### Calculated Poisson's ratio, bulk modulus and formation energy of crystals of space group R-3m that contain ruthenium

The table below lists the Poisson's ratio, bulk modulus and formation energy of 9 crystals of space group R-3m that contain ruthenium, as calculated with SevenNet-l3i5 in SevenNet.

```
crystal,Poisson's ratio,bulk modulus (GPa),formation energy (eV/atom)
CuRu3,0.38,297.6,0.17
Ru5Si4Ge,0.40,264.2,-0.55
Co3Ru4,0.34,258.4,0.11
TiNbAl2Ru4,0.36,203.4,-0.73
Cu3Ru2,0.37,174.0,0.15
Al2Cu3Ru3,0.42,163.3,-0.12
CoRuSi4,0.44,157.9,-0.43
NiRuGe4,0.47,129.7,-0.20
Al4NiRu,0.41,95.6,-0.41
```

No crystal in the table exceeds CuRu3 in bulk modulus, which reaches 297.6 GPa there, and none falls below Al4NiRu, at 95.6 GPa. As a rule, though not always, the crystals whose Poisson's ratio is higher are those whose bulk modulus is lower. Compare CuRu3 with Co3Ru4. The Poisson's ratio of CuRu3 is 0.38, that of Co3Ru4 0.34, and yet the bulk modulus of CuRu3 (297.6 GPa) is higher than that of Co3Ru4 (258.4 GPa).